**Overview of band gap and mean nearest-neighbour distance in crystals of space group P4/nmm that contain oxygen**

For 14 crystals of space group P4/nmm that contain oxygen, we calculated the band gap and mean nearest-neighbour distance with PBEsol in GPAW, and the results are collected below.

```
crystal  band gap (eV)  mean nearest-neighbour distance (Å)
CuSnO2            0.00                                 2.09
YFeAsO            0.00                                 2.26
RbNaO             0.86                                 2.34
CeHfO4            1.90                                 2.25
LaFePO            0.00                                 2.27
NbAsO5            3.33                                 1.72
RbTlO             0.69                                 2.31
LaCrAsO           0.00                                 2.39
YOF               5.08                                 2.30
ZrSeO             0.42                                 2.41
MoO3              0.00                                 1.79
KTiBiO4           2.13                                 2.09
CuBiSeO           0.29                                 2.40
LaCoAsO           0.00                                 2.33
```

The table shows no clear relationship between the band gap and the mean nearest-neighbour distance. These results say nothing about whether every crystal here can actually be made. Some are known only from calculations.